# Calculated outward shift of the neighbours and defect formation energy for point defects in crystals that contain molybdenum

We calculated the outward shift of the neighbours and defect formation energy of 16 point defects in crystals that contain molybdenum with rev-vdW-DF2. The runs were done in VASP 6.6.1. The table below collects the results.

```
crystal      crystal structure                                             defect  mean outward shift of neighbours (Å)  defect formation energy (eV)
WMoTe2S2                  P3m1  Mo-on-W antisite (next to 6 Te), cell of 36 atoms                                −0.008                          −0.6
WMoO6                     Amm2                 W-on-Mo antisite, cell of 32 atoms                                 0.019                          −0.6
TaMoTeSe3                 P3m1  Te-on-Se antisite (site 3 of 3), cell of 24 atoms                                 0.046                           0.5
WMoSe2S2                 P-6m2                 Se-on-S antisite, cell of 24 atoms                                 0.026                           0.6
W2Mo2Te3Se5                 Cm  Te-on-Se antisite (site 1 of 5), cell of 24 atoms                                 0.050                           0.8
TiMoTe3Se                 P3m1                Mo-on-Ti antisite, cell of 24 atoms                                −0.009                           1.6
MoSeS                    P-6m2                       Se vacancy, cell of 23 atoms                                −0.051                           2.7
Mo2Te3Se                  P3m1         Te vacancy (site 2 of 3), cell of 23 atoms                                −0.047                           2.8
W2Mo2Te5S3                  Pm  Te-on-W antisite (next to 6 Te), cell of 24 atoms                                 0.274                           2.9
W2Mo2SeS7                 P3m1          S vacancy (site 2 of 7), cell of 35 atoms                                −0.004                           3.2
Mo4Te7Se                  P3m1         Mo vacancy (site 4 of 4), cell of 35 atoms                                −0.083                           3.3
TaMoS4                   P-6m2  Mo-on-S antisite (next to 3 Mo), cell of 24 atoms                                −0.159                           3.9
NbMoTe2Se2               P-6m2                       Nb vacancy, cell of 23 atoms                                 0.055                           4.3
NbMoSe3S                  P3m1  Mo-on-Se antisite (site 1 of 3), cell of 24 atoms                                −0.195                           4.4
WMo3Te2Se6                P3m1   W-on-Se antisite (site 2 of 6), cell of 36 atoms                                −0.164                           5.4
MoSe2                 P6_3/mmc                Se-on-Mo antisite, cell of 24 atoms                                 0.105                           6.1
```

Among these crystals, the outward shift of the neighbours is largest for the Te-on-W antisite in W2Mo2Te5S3 (0.274 Å). It is smallest for the Mo-on-Se antisite in NbMoSe3S (−0.195 Å). We find no clear trend between the defect formation energy and the outward shift of the neighbours. Defect energies are for neutral defects. Atoms are exchanged with the pure elements.